Using r2SCAN in VASP, we calculated the density of states near the Fermi level, degree of spin polarisation near the Fermi level and maximum atomic spin moment of 10 crystals that contain nickel, and the results are listed below. For the record, PBEsol was used to relax the crystal structures before these values were calculated.

```
crystal     structure  DOS within 0.2 eV of the Fermi level (states/eV per atom)  degree of spin polarisation (%)  max. spin moment of an atom (μB)
NiPt            P-3m1                                                      1.041                            64.06                               1.0
Co2Ni3Ru3       P-4m2                                                      1.037                            16.29                               1.8
Mn2NiAuSb2        R3m                                                      0.173                            88.33                               4.2
FeCoNi3Pt3      P-4m2                                                      0.705                            62.31                               3.3
Co3Ni            P2/m                                                      0.757                            64.99                               1.8
FeCo2Ni4Cu       Pmm2                                                      0.588                            52.15                               3.0
V6NiSi           Pm-3                                                      1.095                            33.28                               0.4
Co2Ni2Pt          R3m                                                      1.023                            73.66                               2.0
FeNi4Pd2         C2/m                                                      1.024                            73.74                               3.2
Fe2Ni3Pt3        Pmmm                                                      0.581                            55.72                               3.4
```

The highest density of states near the Fermi level in the table belongs to V6NiSi (1.095 states/eV per atom). The lowest density of states near the Fermi level belongs to Mn2NiAuSb2 (0.173 states/eV per atom). On the whole, maximum atomic spin moment and density of states near the Fermi level pull in opposite directions here: where the maximum atomic spin moment is larger, the density of states near the Fermi level is usually lower. Exceptions exist. For FeNi4Pd2, the maximum atomic spin moment is 3.2 μB and the density of states near the Fermi level 1.024 states/eV per atom, for Co3Ni they are 1.8 μB and 0.757 states/eV per atom, so the maximum atomic spin moment of FeNi4Pd2 is larger while its density of states near the Fermi level is higher.